**Calculated volume per atom, longitudinal speed of sound, bulk modulus and Debye temperature of crystals that contain aluminium**

The volume per atom, longitudinal speed of sound, bulk modulus and Debye temperature of 12 crystals that contain aluminium were computed at the SevenNet-l3i5 level with SevenNet. The table below gives the results.

| crystal | volume per atom (Å³) | longitudinal speed of sound (km/s) | bulk modulus (GPa) | elastic Debye temperature (K) |
|---|---|---|---|---|
| Y2Sc2AlN5 (R3m) | 12.2 | 7.919 | 178.81 | 635.9 |
| Sc3AlGa4O12 (R3) | 10.6 | 7.619 | 187.86 | 592.3 |
| Mn6AlSi (Pm-3) | 11.3 | 6.843 | 191.54 | 565.6 |
| MnAlFe2 (Heusler) | 11.5 | 6.205 | 184.34 | 448.8 |
| Al8Co3Ni5 (Pmmm) | 12.0 | 6.278 | 164.48 | 435.7 |
| MnAl5Co2NiPt (Pm) | 12.6 | 5.838 | 180.71 | 388.9 |
| CsAlSiO4 (Pnc2) | 17.1 | 5.240 | 55.95 | 376.3 |
| MgAl2Se4 (spinel) | 22.7 | 4.875 | 64.86 | 288.8 |
| Al2GaSbAs2 (I-4m2) | 26.1 | 4.749 | 58.94 | 283.6 |
| Al3GaSe6 (R-3) | 22.2 | 4.155 | 51.45 | 256.9 |
| AlGaI6O18 (P3) | 15.1 | 3.171 | 27.22 | 243.8 |
| Al7GaAu4 (P-43m) | 18.7 | 3.940 | 96.13 | 194.0 |

The largest volume per atom in the table belonged to Al2GaSbAs2 (26.1 Å³), the smallest to Sc3AlGa4O12 (10.6 Å³). Crystals with a larger volume per atom mostly had a lower bulk modulus. MgAl2Se4 (volume per atom 22.7 Å³, bulk modulus 64.86 GPa) and AlGaI6O18 (volume per atom 15.1 Å³, bulk modulus 27.22 GPa) did not fit: the crystal with the larger volume per atom had the higher bulk modulus. The 3 crystals that contain manganese had a mean volume per atom of 11.8 Å³. The others had a mean of 17.4 Å³.